Point defects in crystals that contain titanium and their maximum atomic spin moment and gap between filled and empty levels

The following table gives maximum atomic spin moment and gap between filled and empty levels for 16 point defects in crystals that contain titanium. Each value is a calculated one. The method is PBE+U, and the program is SIESTA 5.4.2. The geometries come from an earlier relaxation with PBE.

```
crystal      crystal structure                                                                      defect  max. spin moment of an atom (μB)  gap between filled and empty levels (eV)
MgTiB2O6                   R-3                                                  Al-doped, cell of 40 atoms                              0.08                                     0.000
TiZnO3                  Pna2_1                                                  Al-doped, cell of 40 atoms                              0.16                                     0.000
Ba2SrTi3O9                P3m1                                                  Bi-doped, cell of 30 atoms                              0.16                                     0.075
SrTi2PbO6                 P4mm                                                                    12.5% Bi                              0.18                                     0.209
NaTi2BiO6                 C2/m                                                   N-doped, cell of 30 atoms                              0.31                                     0.071
BaSr2Ti3O9                Cmmm                                   O vacancy (site 2 of 4), cell of 29 atoms                              0.44                                     0.000
Sr5ZrTi4O15               R-3m                                  Ti vacancy (site 2 of 2), cell of 24 atoms                              0.54                                     0.000
PbTiO3                    Cmm2            N-doped, +1% biaxial strain in the (110) plane, cell of 30 atoms                              0.67                                     0.318
KLaTi2O6                  Amm2                                                   N-doped, cell of 30 atoms                              0.78                                     0.171
BaSrTi2O6                  R3m                                  Ti vacancy (site 1 of 2), cell of 29 atoms                              0.85                                     0.000
TiSi2O6                     C2                                                Si vacancy, cell of 35 atoms                              0.90                                     0.375
Ti3VO8                      Pm                                                  Cl-doped, cell of 24 atoms                              1.80                                     0.939
SrTiO3        cubic perovskite                                         Ti-on-Sr antisite, cell of 40 atoms                              1.85                                     0.795
TiSiO4                   I-4m2  Ti interstitial, −1.5% biaxial strain in the (001) plane, cell of 25 atoms                              2.11                                     0.496
Ti3MnO8                 P6_3mc                                                  Sn-doped, cell of 24 atoms                              3.16                                     2.183
ZrTi2Pb3O9                P4mm                                                  Fe-doped, cell of 30 atoms                              3.47                                     0.224
```

There is a trend between the gap between filled and empty levels and the maximum atomic spin moment. Crystals with a larger gap between filled and empty levels mostly show a larger maximum atomic spin moment. SrTi2PbO6 with 12.5% Bi and the Ti vacancy in BaSrTi2O6 go against this trend. SrTi2PbO6 with 12.5% Bi has the larger gap between filled and empty levels of the two, 0.209 eV against 0.000 eV. Yet its maximum atomic spin moment is smaller: 0.18 μB against 0.85 μB.